For 9 films with (11-20) faces, I ran PBE calculations in GPAW 26.7.0 and collected the electron affinity, ionisation energy, surface energy and mean nearest-neighbour distance in the table below.

```
crystal           crystal structure    film  electron affinity (eV)  ionisation energy (eV)  surface energy (J/m²)  mean nearest-neighbour distance (Å)
LuF3(11-20)                   P-3m1   7.7 Å                     2.0                    8.32                    0.4                                2.160
PbClF(11-20)               P6_3/mmc   8.5 Å                     3.0                    6.84                    0.2                                2.511
Al2Ga3As5(11-20)                R3m   4.1 Å                     3.7                    5.40                    0.5                                2.430
Ga2AsP(11-20)                   R3m   7.8 Å                     4.0                    5.18                    0.6                                2.404
GaAs(11-20)                wurtzite  12.2 Å                     4.0                    5.02                    0.5                                2.474
Al3As2P(11-20)                 P3m1   7.9 Å                     4.2                    5.48                    0.7                                2.406
ZnGeSeC(11-20)                  R3m   5.3 Å                     4.3                    4.65                    0.4                                2.000
AlBAs2(11-20)                   R3m   7.4 Å                     4.4                    5.11                    0.5                                2.165
GaBAs2(11-20)                   R3m  14.9 Å                     4.4                    4.55                    0.3                                2.177
```

The electron affinity and the ionisation energy tend to move in opposite directions in this table. Compare Al3As2P(11-20) with Ga2AsP(11-20): at 4.2 eV against 4.0 eV, the electron affinity of Al3As2P(11-20) is larger, while its ionisation energy of 5.48 eV is higher than the 5.18 eV of Ga2AsP(11-20). The 6 crystals that contain arsenic have a mean electron affinity of 4.1 eV, against 3.1 eV for the rest.